### Computed distance to the site's neighbours, substitution energy and change in volume per atom for calcium-doped crystals

Using UPET at the PET-OMat-S level, we calculated the distance to the site's neighbours, substitution energy and change in volume per atom of 10 calcium-doped crystals. The table summarizes the results.

```
crystal     crystal structure                                                             defect  mean distance to neighbours (Å)  substitution energy (eV)  change in volume (%)
BaSrPt2As2              P-3m1                                         Ca-doped, cell of 24 atoms                            3.411                      0.18                 -1.99
Mg3Sc2Ru               P4/mmm                                         Ca-doped, cell of 54 atoms                            3.272                      0.26                  1.37
GdYSb2                   R-3m                                         Ca-doped, cell of 28 atoms                            3.175                      0.73                  0.57
CsCdF3                   R-3m  Ca-doped, +3% biaxial strain in the (111) plane, cell of 40 atoms                            2.988                     -1.22                 -2.45
BaTiO3                   P4mm                                         Ca-doped, cell of 40 atoms                            2.849                      0.02                 -0.50
InAs              zinc blende                                         Ca-doped, cell of 32 atoms                            2.831                     -0.47                  1.23
BaH2                     Pnma                                         Ca-doped, cell of 24 atoms                            2.668                      0.16                 -4.60
ZnS                    P6_3mc                                         Ca-doped, cell of 32 atoms                            2.617                     -1.48                  2.93
BaSb2O6                 P-31m                                         Ca-doped, cell of 54 atoms                            2.613                      0.65                 -2.15
Sc3In2N5                 C2/m                                         Ca-doped, cell of 30 atoms                            2.396                      2.41                  1.53
```

Ca-doped BaSrPt2As2 has the largest distance to the site's neighbours in the table at 3.411 Å, while Ca-doped Sc3In2N5 has the smallest at 2.396 Å. Across these crystals, the change in volume per atom does not follow the distance to the site's neighbours in any evident way. Ca-doped ZnS (distance to the site's neighbours 2.617 Å, change in volume per atom 2.93 %) and Ca-doped BaSb2O6 (distance to the site's neighbours 2.613 Å, change in volume per atom -2.15 %) match in distance to the site's neighbours but not in change in volume per atom.